This table collects calculated distance to the site's neighbours and change in volume per atom for 7 point defects in crystals that contain tantalum. The method throughout is HSE06, and the program is the unnamed code.

| crystal | crystal structure | defect | mean distance to neighbours (Å) | change in volume (%) |
|---|---|---|---|---|
| Ta2GaC | P6_3/mmc | Zn-doped, cell of 32 atoms | 2.963 | 0.115 |
| Ta5Si3 | I4/mcm | In-doped, cell of 32 atoms | 2.852 | 1.662 |
| TaNb3Al12 | P2/m | Ga-doped, cell of 32 atoms | 2.821 | 0.033 |
| Ta2NbW5 | P2/m | 25% Hf | 2.814 | 1.060 |
| Ta | bcc | Co-doped, cell of 32 atoms | 2.781 | -1.446 |
| Ta2Nb4C3 | Cm | W-doped, cell of 27 atoms | 2.144 | -0.844 |
| TaSi4C5 | P3m1 | Ga-doped, cell of 40 atoms | 2.030 | -0.919 |

The largest change in volume per atom in the table belongs to In-doped Ta5Si3 (1.662 %). The smallest change in volume per atom belongs to Co-doped Ta (-1.446 %). The change in volume per atom and the distance to the site's neighbours tend to go together here. Where the change in volume per atom is larger, the distance to the site's neighbours is mostly larger as well. In-doped Ta5Si3 and Zn-doped Ta2GaC show an exception. The change in volume per atom is larger for In-doped Ta5Si3 (1.662 %, against 0.115 % for Zn-doped Ta2GaC), yet the distance to the site's neighbours of In-doped Ta5Si3 is smaller: 2.852 Å against 2.963 Å.